### Table of volume per atom, formation energy and maximum zone-centre phonon frequency without LO shift for crystals that contain tin

Here are 11 crystals that contain tin with their volume per atom, formation energy and maximum zone-centre phonon frequency without LO shift. The values were calculated with SevenNet-0, using SevenNet. Unlike the other columns, the mean atomic mass is simply worked out from the formula and is not a computed result.

| crystal | structure | volume per atom (Å³) | mean atomic mass (u) | formation energy (eV/atom) | max. phonon at Γ, no LO shift (cm⁻¹) |
|---|---|---|---|---|---|
| In2Ag3Au3Sn | P3m1 | 23.73 | 140 | -0.06 | 140.76 |
| Sn6O | P-31c | 23.50 | 104 | -0.19 | 182.75 |
| Ba3SnO4 | Amm2 | 21.10 | 74 | -2.28 | 432.66 |
| MnRuSn4 | I422 | 20.43 | 105 | -0.12 | 168.81 |
| Co3Ni5Mo4Sn4 | P-43m | 14.47 | 83 | -0.01 | 208.62 |
| HfSn2Pb3O9 | Cmmm | 14.18 | 79 | -1.80 | 769.50 |
| ZnSnO2 | I4_1/amd | 13.59 | 54 | -1.00 | 400.09 |
| ZrHfSn2O8 | I-4 | 11.78 | 53 | -2.51 | 689.96 |
| SnSiO4 | I-4m2 | 11.59 | 35 | -1.94 | 824.99 |
| Hf2SnO6 | Immm | 11.13 | 64 | -2.81 | 644.34 |
| Zn2SiSnO6 | P2_1/c | 9.95 | 37 | -1.76 | 745.50 |

There is a tendency for a higher formation energy to go with a lower maximum zone-centre phonon frequency without LO shift. It is a tendency, not a strict rule. The tendency does not hold for HfSn2Pb3O9 and Hf2SnO6. Although HfSn2Pb3O9 has a higher formation energy (-1.80 eV/atom against -2.81 eV/atom), its maximum zone-centre phonon frequency without LO shift (769.50 cm⁻¹) is higher than that of Hf2SnO6 (644.34 cm⁻¹). Another pair that does not fit is Zn2SiSnO6 and Ba3SnO4. Although Zn2SiSnO6 has the higher formation energy, at -1.76 eV/atom versus -2.28 eV/atom, its maximum zone-centre phonon frequency without LO shift is higher: 745.50 cm⁻¹ against 432.66 cm⁻¹ for Ba3SnO4. Co3Ni5Mo4Sn4 has the highest formation energy in the table, at -0.01 eV/atom. The lowest formation energy belongs to Hf2SnO6, at -2.81 eV/atom.